## Screening of point defects in crystals that contain magnesium by maximum gap near the Fermi level and maximum atomic spin moment

For this screening we calculated the maximum gap near the Fermi level and maximum atomic spin moment of 14 point defects in crystals that contain magnesium using r2SCAN+rVV10 as implemented in VASP 6.6.1, and the results are collected in the table. Structural relaxation was done in a separate step with PBEsol, ahead of these calculations.

```json
[
  {"crystal": "Li6MgF8", "crystal structure": "Fm-3m", "defect": "F vacancy (5-fold site), cell of 29 atoms", "max. gap near the Fermi level (eV)": 5.8, "max. spin moment of an atom (μB)": 0.07},
  {"crystal": "Mg2SiGeO6", "crystal structure": "R3", "defect": "Mg-on-Ge antisite, cell of 40 atoms", "max. gap near the Fermi level (eV)": 5.2, "max. spin moment of an atom (μB)": 0.17},
  {"crystal": "Mg2SiO4", "crystal structure": "spinel", "defect": "Ga-doped, cell of 28 atoms", "max. gap near the Fermi level (eV)": 5.1, "max. spin moment of an atom (μB)": 0.15},
  {"crystal": "Mg2SiGeN4", "crystal structure": "P2_1", "defect": "Ga-doped, cell of 32 atoms", "max. gap near the Fermi level (eV)": 3.6, "max. spin moment of an atom (μB)": 0.17},
  {"crystal": "MgSnO3", "crystal structure": "R-3", "defect": "In-doped, cell of 40 atoms", "max. gap near the Fermi level (eV)": 3.2, "max. spin moment of an atom (μB)": 0.11},
  {"crystal": "MgO", "crystal structure": "rock salt", "defect": "Sb-doped, cell of 32 atoms", "max. gap near the Fermi level (eV)": 3.2, "max. spin moment of an atom (μB)": 0.24},
  {"crystal": "MgZnSiO4", "crystal structure": "Imma", "defect": "Cu-doped, cell of 28 atoms", "max. gap near the Fermi level (eV)": 2.4, "max. spin moment of an atom (μB)": 0.68},
  {"crystal": "MgGa2O4", "crystal structure": "Imma", "defect": "Ga vacancy (4-fold site), cell of 27 atoms", "max. gap near the Fermi level (eV)": 2.1, "max. spin moment of an atom (μB)": 0.60},
  {"crystal": "Mg2Ti3O8", "crystal structure": "P6_3mc", "defect": "Bi-doped, cell of 26 atoms", "max. gap near the Fermi level (eV)": 1.8, "max. spin moment of an atom (μB)": 0.19},
  {"crystal": "MgGeN2", "crystal structure": "Pna2_1", "defect": "C-doped, cell of 32 atoms", "max. gap near the Fermi level (eV)": 1.8, "max. spin moment of an atom (μB)": 0.37},
  {"crystal": "Mg4TeSe3", "crystal structure": "Cm", "defect": "8.33% Sb, −1.5% biaxial strain in the (001) plane", "max. gap near the Fermi level (eV)": 1.4, "max. spin moment of an atom (μB)": 0.28},
  {"crystal": "Mg6ZnCdO8", "crystal structure": "P4/mmm", "defect": "As-doped, cell of 32 atoms", "max. gap near the Fermi level (eV)": 1.3, "max. spin moment of an atom (μB)": 0.28},
  {"crystal": "Mg2Zn3O5", "crystal structure": "R3m", "defect": "11.1% Mn", "max. gap near the Fermi level (eV)": 0.6, "max. spin moment of an atom (μB)": 4.40},
  {"crystal": "MgZn3O4", "crystal structure": "Pm", "defect": "Cu-doped, cell of 32 atoms", "max. gap near the Fermi level (eV)": 0.5, "max. spin moment of an atom (μB)": 0.65}
]
```

Among these crystals, the F vacancy in Li6MgF8 has the largest maximum gap near the Fermi level, at 5.8 eV, while Cu-doped MgZn3O4 has the smallest maximum gap near the Fermi level, at 0.5 eV. As a rule, though not without exceptions, a crystal with a larger maximum gap near the Fermi level in this table has a smaller maximum atomic spin moment. Compare Cu-doped MgZnSiO4 with As-doped Mg6ZnCdO8: the maximum gap near the Fermi level is larger for Cu-doped MgZnSiO4 (2.4 eV against 1.3 eV), while the maximum atomic spin moment is larger (0.68 μB against 0.28 μB). We also see an exception in the Mg-on-Ge antisite in Mg2SiGeO6 compared with In-doped MgSnO3. At 5.2 eV, the Mg-on-Ge antisite in Mg2SiGeO6 has a larger maximum gap near the Fermi level than In-doped MgSnO3 (3.2 eV), but a larger maximum atomic spin moment (0.17 μB against 0.11 μB).